**Computed density of states near the Fermi level and mean nearest-neighbour distance for a set of crystals of three elements**

Calculated values of density of states near the Fermi level and mean nearest-neighbour distance are reported here for 7 crystals of three elements. They were obtained with the unnamed plane-wave code at the r2SCAN level.

| crystal | structure | DOS within 0.2 eV of the Fermi level (states/eV per atom) | mean nearest-neighbour distance (Å) |
|---|---|---|---|
| AlWC2 | P3m1 | 0.4 | 1.9742 |
| Co2RuSi6 | Immm | 0.4 | 2.3193 |
| Pd2SiGe | Pmc2_1 | 0.2 | 2.4574 |
| Fe2Co3Cu3 | P4mm | 0.5 | 2.4741 |
| Ba2CuS3 | P-6 | 1.0 | 2.4835 |
| BaTaS3 | P6_3/mmc | 0.3 | 2.6785 |
| Sc3AuRu2 | P4/mmm | 0.4 | 2.7719 |

Sc3AuRu2 shows the largest mean nearest-neighbour distance of all entries, 2.7719 Å. At the other end of the range lies AlWC2, with 1.9742 Å. The mean nearest-neighbour distance and the density of states near the Fermi level do not appear to be correlated in any obvious way for these crystals. Fe2Co3Cu3 and Ba2CuS3 have almost the same mean nearest-neighbour distance (2.4741 Å and 2.4835 Å) but clearly different values of density of states near the Fermi level (0.5 states/eV per atom and 1.0 states/eV per atom).